For 13 crystals that contain indium, the elastic constant C12, density and formation energy were calculated with PBEsol. The calculations were run in ABINIT, and the results are collected in the table.

| crystal | structure | C12 (GPa) | density (g/cm³) | formation energy (eV/atom) |
|---|---|---|---|---|
| ZnIn2 | fluorite | 39 | 7.1 | 0.0404 |
| CuInS2 | P-4m2 | 39 | 4.8 | -0.5128 |
| In2BP3 | I-4m2 | 40 | 4.6 | 0.0553 |
| InBSbP | R3m | 41 | 5.4 | 0.1239 |
| In6SbP5 | P3m1 | 46 | 5.0 | -0.1433 |
| InBN2 | P-4m2 | 73 | 6.4 | -0.1082 |
| In2Pd | antifluorite | 74 | 8.7 | -0.4023 |
| ScInN2 | P-4m2 | 76 | 5.3 | -0.8733 |
| AlGaInN3 | P3m1 | 105 | 5.7 | -0.6324 |
| ScInN2 | R-3m | 113 | 6.6 | -0.9489 |
| AlGaIn2O6 | P-6m2 | 152 | 6.2 | -2.0566 |
| AlInO3 | R3c | 155 | 6.2 | -2.3209 |
| AlInO3 | R-3c | 224 | 6.3 | -2.2885 |

The mean elastic constant C12 is 177 GPa for the 3 crystals that contain oxygen and 65 GPa for all others. When the crystals are compared by formation energy, those with the higher values are mostly found to have a lower elastic constant C12. This does not hold for every pair. InBN2 has a higher formation energy than CuInS2 (-0.1082 eV/atom against -0.5128 eV/atom), but a higher elastic constant C12 (73 GPa against 39 GPa).